Band gaps for a set of crystals of space group Pm that contain germanium

This table gives the band gaps of 15 crystals of space group Pm that contain germanium. The figures were calculated, using PBEsol within CP2K. Note for reference: the atomic positions and cells were relaxed with PBE before these calculations were run. The mean atomic mass in the table is not a calculated result. It follows directly from the chemical formula.

```
crystal       mean atomic mass (u)  band gap (eV)
Ni4Si3Ge                     48.96          0.000
Ni4SiGe3                     60.09          0.000
NiPtSiGe                     88.62          0.000
Si8Ge7C                      46.57          0.000
Ni6Pt2Si7Ge                  63.22          0.000
WSi2GeO8                     36.72          0.000
Co3Ni5Si3Ge5                 57.35          0.000
SiGe                         50.36          0.285
Si13Ge3                      36.44          0.542
Ge5SnN8                      42.42          1.309
ZrSi2GeO8                    29.00          1.483
Si3Ge2SnN8                   32.88          2.369
Si4GeSnN8                    29.70          2.777
ZrHfGe2O8                    45.25          3.543
ZrHfSiGeO8                   41.54          3.677
```

Of the crystals in the table, 3 contain zirconium. Their band gap averages 2.901 eV, against 0.607 eV for the others. The mean atomic mass and the band gap tend to move in opposite directions: a higher mean atomic mass mostly goes with a smaller band gap. Compare SiGe with WSi2GeO8. The mean atomic mass is 50.36 u for SiGe and 36.72 u for WSi2GeO8, so SiGe has the higher mean atomic mass, but its band gap is larger: 0.285 eV against 0.000 eV. Compare also ZrHfGe2O8 with Si13Ge3. Of the two, ZrHfGe2O8 has the higher mean atomic mass, 45.25 u as opposed to 36.44 u, and yet the larger band gap, 3.543 eV as opposed to 0.542 eV.